Point defects in crystals that contain indium, calculated maximum shift of a host atom and outward shift of the neighbours

In the table, 8 point defects in crystals that contain indium are given with their maximum shift of a host atom and outward shift of the neighbours, which were obtained from PET-OMat-S+D3(BJ) calculations in UPET.

| crystal | crystal structure | defect | max. shift of a host atom (Å) | mean outward shift of neighbours (Å) |
|---|---|---|---|---|
| Al5In2As7 | I-4m2 | As vacancy (site 2 of 4), cell of 27 atoms | 1.03 | -0.2 |
| GaInS2 | P-6m2 | Ga-on-In antisite, cell of 32 atoms | 0.20 | -0.1 |
| Zn2In2CdO6 | R3m | In-on-Cd antisite, cell of 44 atoms | 0.25 | -0.1 |
| AlGaIn2N4 | I-42m | N vacancy, cell of 31 atoms | 0.16 | 0.0 |
| Ga3InP4 | R3m | Ga-on-P antisite (site 3 of 4), cell of 32 atoms | 0.11 | 0.1 |
| InN | wurtzite | In vacancy, cell of 35 atoms | 0.22 | 0.2 |
| GaInN2 | Cm | Ga vacancy (site 2 of 3), cell of 35 atoms | 0.30 | 0.3 |
| GaIn2N3 | P3m1 | Ga vacancy (site 1 of 2), cell of 35 atoms | 0.62 | 0.5 |

For the Ga vacancy in GaIn2N3, an outward shift of the neighbours of 0.5 Å is calculated, which is the largest in the table. The smallest outward shift of the neighbours is that of the As vacancy in Al5In2As7, -0.2 Å. In this table, outward shift of the neighbours and maximum shift of a host atom do not appear to be related in any clear way. The mean outward shift of the neighbours is 0.2 Å for the 4 crystals that contain nitrogen and -0.1 Å for all others.